The table lists the calculated electron affinity, mean nearest-neighbour distance, minimum direct gap and surface energy of 14 films that contain boron, obtained with PBEsol in VASP.

```
crystal         crystal structure    film  electron affinity (eV)  mean nearest-neighbour distance (Å)  minimum direct gap (eV)  surface energy (J/m²)
LaB6(111)                   Pm-3m   4.8 Å                     3.9                               1.8091                    0.300                   1.90
BPC2(110)                  P222_1   8.6 Å                     4.7                               1.6276                    0.355                   2.08
Al4BSb5(100)                 Imm2   8.4 Å                     4.4                               2.5023                    0.445                   0.62
AlGa2B3N6(010)                 Cm   4.3 Å                     4.4                               1.5806                    0.595                   1.51
AlInB2Sb4(010)                 Cm   4.0 Å                     4.2                               2.3302                    0.995                   0.39
InBAsP(100)                Pmn2_1   7.4 Å                     4.1                               2.1074                    1.188                   0.66
AlBAs2(11-20)                 R3m   3.7 Å                     4.1                               2.0948                    1.469                   0.54
AlB4As5(11-20)                R3m   3.5 Å                     4.2                               2.0176                    1.483                   0.84
BAs(110)              zinc blende   6.8 Å                     4.9                               2.0233                    1.554                   1.68
TlBS3(010)                 P2_1/c  11.8 Å                     2.9                               2.1452                    1.992                   0.08
GaB2N3(100)                  Imm2   5.4 Å                     3.6                               1.5577                    2.624                   1.79
AlBN2(11-20)                 P3m1  10.0 Å                     2.5                               1.5986                    2.678                   1.03
AlB2N3(100)                 I-4m2   5.4 Å                     3.7                               1.5023                    2.821                   0.95
TaBO4(110)               I4_1/amd   8.8 Å                     4.7                               1.5729                    3.342                   1.71
```

A higher surface energy mostly goes with a smaller mean nearest-neighbour distance. Against this tendency, LaB6(111) has a higher surface energy than AlB2N3(100) (1.90 J/m² and 0.95 J/m²) and still a larger mean nearest-neighbour distance (1.8091 Å and 1.5023 Å). A pair with similar surface energy but clearly different mean nearest-neighbour distance is BAs(110) (1.68 J/m², 2.0233 Å) and TaBO4(110) (1.71 J/m², 1.5729 Å).